Outward shift of the neighbours, maximum shift of a host atom and defect formation energy of point defects in crystals that contain tin

Calculations with PET-OMat-S, run in UPET 0.3.1, provide the outward shift of the neighbours, maximum shift of a host atom and defect formation energy of the 12 point defects in crystals that contain tin in the table below.

```
crystal     crystal structure                                                defect  mean outward shift of neighbours (Å)  max. shift of a host atom (Å)  defect formation energy (eV)
SnC               zinc blende                          Sn vacancy, cell of 31 atoms                                  0.18                           0.18                           7.6
Si2Ge3SnN8                 Pm     Sn-on-Si antisite (site 1 of 2), cell of 28 atoms                                  0.21                           0.42                           4.1
HfPdSn           half-Heusler                          Sn vacancy, cell of 23 atoms                                  0.00                           0.04                           3.8
Si3Ge2Sn                 P3m1            Ge vacancy (site 1 of 2), cell of 23 atoms                                 -0.18                           0.26                           2.6
Ge2Sn                   P-3m1                          Sn vacancy, cell of 23 atoms                                 -0.39                           0.49                           2.3
SiGe4Sn3                   Cm            Sn vacancy (site 2 of 3), cell of 31 atoms                                 -0.34                           0.65                           1.9
Ge9Sn                     R3m            Ge vacancy (site 2 of 9), cell of 29 atoms                                 -0.53                           2.06                           1.4
Sn2SeS3                  Imm2             S vacancy (site 2 of 3), cell of 23 atoms                                  0.12                           0.47                           1.3
Sn3N4                  P6_3/m             N vacancy (site 1 of 2), cell of 27 atoms                                 -0.12                           0.23                           1.2
Si3GeSnC3                P3m1                   Sn-on-Ge antisite, cell of 32 atoms                                  0.35                           0.47                           1.2
K2SnAs2S6                 P-3                          As vacancy, cell of 32 atoms                                 -0.68                           1.87                           1.2
ZnSnBi2                   R3m  Bi vacancy (next to 3 Sn and 1 Zn), cell of 27 atoms                                 -0.38                           0.70                           1.1
```

In most cases, a crystal with a larger outward shift of the neighbours shows a smaller maximum shift of a host atom. The Sn-on-Ge antisite in Si3GeSnC3 runs against this tendency: its outward shift of the neighbours is larger than that of the Sn vacancy in HfPdSn (0.35 Å against 0.00 Å), yet its maximum shift of a host atom is larger (0.47 Å against 0.04 Å). The smallest maximum shift of a host atom belongs to the Sn vacancy in HfPdSn (0.04 Å), the largest maximum shift of a host atom to the Ge vacancy in Ge9Sn (2.06 Å).

The calculations treat the defects as neutral and take the pure elements as the source and sink of exchanged atoms.